What you see in the table are the formation energy, mean nearest-neighbour distance and density of 15 crystals of three elements, calculated with HSE06+D3(BJ) using the unnamed plane-wave code. We didn't compute the mean atomic mass. It is set by the formula of each crystal.

| crystal | structure | formation energy (eV/atom) | mean nearest-neighbour distance (Å) | density (g/cm³) | mean atomic mass (u) |
|---|---|---|---|---|---|
| H3C4O | P2_1/c | -0.1323 | 1.1461 | 1.353 | 8.38 |
| TeH3C4 | P2_1/c | 0.2329 | 1.2390 | 2.852 | 22.33 |
| TeCO | R3m | -0.0235 | 1.4069 | 3.249 | 51.87 |
| C4S3N5 | P-1 | 0.3475 | 1.4186 | 2.189 | 17.85 |
| Te3C4N5 | P-1 | 0.6378 | 1.5279 | 4.426 | 41.74 |
| C4S3Cl4 | P-1 | -0.0029 | 1.6481 | 2.072 | 26.00 |
| AlGaO3 | Cmc2_1 | -2.4980 | 1.8207 | 4.965 | 28.94 |
| Nb2SO3 | Pm | -1.9537 | 2.0930 | 5.225 | 44.31 |
| NbSO | Pm | -1.7078 | 2.1569 | 4.924 | 46.99 |
| SiGe3S8 | I-42m | -0.5721 | 2.1850 | 3.297 | 41.87 |
| HfTiS6 | Pm | -1.3914 | 2.2736 | 4.705 | 52.34 |
| Ga4SeS3 | Cm | -0.7966 | 2.3333 | 4.384 | 56.76 |
| Ga2SeS | Cm | -0.7532 | 2.3506 | 4.684 | 62.62 |
| Ga4Se3S | Cm | -0.7088 | 2.3968 | 4.972 | 68.48 |
| ZnGeSe3 | R-3 | -0.3356 | 2.4044 | 5.862 | 74.98 |

If you sort by mean nearest-neighbour distance, the mean atomic mass tends to climb along with it. It is a tendency, not a strict rule. AlGaO3 and TeCO go against the trend. AlGaO3 has the larger mean nearest-neighbour distance of the two (1.8207 Å versus 1.4069 Å), but its mean atomic mass of 28.94 u is lower than the 51.87 u we get for TeCO. Take TeCO and C4S3N5, with mean nearest-neighbour distance values of 1.4069 Å and 1.4186 Å. Those are nearly the same, but the mean atomic mass comes out as 51.87 u for TeCO and 17.85 u for C4S3N5.